**Densities of states near the Fermi level of crystals of two elements**

The densities of states near the Fermi level of 11 crystals of two elements were calculated with optB86b-vdW, using VASP, and are given in the table. Structures were relaxed beforehand with PBE. The mean atomic mass is fixed by the formula and is not a result of the runs.

| crystal | mean atomic mass (u) | DOS within 0.2 eV of the Fermi level (states/eV per atom) |
|---|---|---|
| SnH (P4_2/mmc) | 59.9 | 0.278 |
| V2H (C2/m) | 34.3 | 0.737 |
| TiH (P4_2/mmc) | 24.4 | 0.607 |
| Ti2O (CdI2 type) | 37.2 | 0.367 |
| Ti7Nb2 (P-6m2) | 57.9 | 1.316 |
| AlPt (P3m1) | 111.0 | 0.388 |
| TiB (Pnma) | 29.3 | 0.516 |
| AlRh (P3m1) | 64.9 | 0.610 |
| CoPd (R-3m) | 82.7 | 1.200 |
| AlCu (P3m1) | 45.3 | 0.295 |
| HfRh3 (Cu3Au type) | 121.8 | 0.900 |

Density of states near the Fermi level is highest for Ti7Nb2 (1.316 states/eV per atom) and lowest for SnH (0.278 states/eV per atom). Mean atomic mass and density of states near the Fermi level are not clearly related here. For the 3 crystals that contain aluminium, mean density of states near the Fermi level is 0.431 states/eV per atom. For all others it is 0.740 states/eV per atom.